**Computed values for crystals of space group Pmm2 that contain arsenic: bulk modulus, formation energy and Young's modulus**

For 11 crystals of space group Pmm2 that contain arsenic, we collect here the bulk modulus, formation energy and Young's modulus as calculated with PET-OMAD-S using UPET.

| crystal | bulk modulus (GPa) | formation energy (eV/atom) | Young's modulus (GPa) |
|---|---|---|---|
| Al4SbAs2P | 66 | −0.37 | 88.1 |
| Ga6Sb3AsP2 | 59 | −0.20 | 82.1 |
| GaInBiAs | 45 | −0.05 | 48.1 |
| In6Sb3AsP2 | 49 | −0.11 | 57.3 |
| Al7GaAs4P4 | 76 | −0.48 | 99.1 |
| GaIn3As3N | 68 | −0.07 | 78.8 |
| AlGa3SbAs3 | 58 | −0.26 | 85.5 |
| In4As3P | 56 | −0.20 | 68.8 |
| Al6Sb3AsP2 | 63 | −0.27 | 81.8 |
| Nb2WMoAs4 | 174 | −0.43 | 235.6 |
| Al2In2SbAs2N | 68 | −0.15 | 81.3 |

Looking down the table, the crystals with a higher Young's modulus mostly show a lower formation energy. Al2In2SbAs2N does not fit this tendency: its Young's modulus is higher than that of In4As3P (81.3 GPa against 68.8 GPa), yet its formation energy is higher (−0.15 eV/atom against −0.20 eV/atom). Among these crystals, GaInBiAs has the highest formation energy at −0.05 eV/atom, while Al7GaAs4P4 has the lowest at −0.48 eV/atom.